# Crystals of four elements: mean nearest-neighbour distances

The mean nearest-neighbour distances shown here for 15 crystals of four elements were not measured but calculated, with r2SCAN as implemented in GPAW. The mean atomic mass given in the table was not a result of the calculations but followed directly from the chemical formula.

\begin{tabular}{lrr}
\hline
crystal & mean atomic mass (u) & mean nearest-neighbour distance (Å) \\
\hline
ZnIn2GeO6 (P-6m2) & 46.36 & 1.955 \\
Si6GeSn2C3 (Cm) & 42.88 & 2.076 \\
Sr2RuSnO6 (I4/m) & 49.10 & 2.113 \\
Sc3AlInN5 (Cm) & 34.67 & 2.141 \\
TaW3Mo2N6 (P3m1) & 84.03 & 2.174 \\
Rb2NbBiO6 (Fm-3m) & 56.88 & 2.189 \\
ZrTa3Nb4N8 (P3m1) & 69.86 & 2.205 \\
YMg2PC (P4mm) & 36.10 & 2.289 \\
GaCuSiSe4 (I-4) & 68.18 & 2.334 \\
TaZn2SbAs4 (Pmm2) & 91.64 & 2.488 \\
In2AgAsSe2 (I-4m2) & 95.06 & 2.631 \\
GaCuHg2Te4 (I-4) & 130.61 & 2.649 \\
MgSnSeS (Pmm2) & 63.51 & 2.665 \\
NaLiGa2Te4 (I-4) & 84.97 & 2.701 \\
Ba6BiAsN2 (Fm-3m) & 113.59 & 2.986 \\
\hline
\end{tabular}

Among these crystals, ZnIn2GeO6 had the smallest mean nearest-neighbour distance (1.955 Å) and Ba6BiAsN2 the largest (2.986 Å). On the whole, the mean nearest-neighbour distance increased with the mean atomic mass, so that crystals with a higher mean atomic mass mostly had a larger mean nearest-neighbour distance. This did not hold for ZnIn2GeO6 and Sc3AlInN5. The mean atomic mass of ZnIn2GeO6, 46.36 u, exceeded that of Sc3AlInN5, 34.67 u, but the mean nearest-neighbour distance of ZnIn2GeO6 was smaller, at 1.955 Å against 2.141 Å.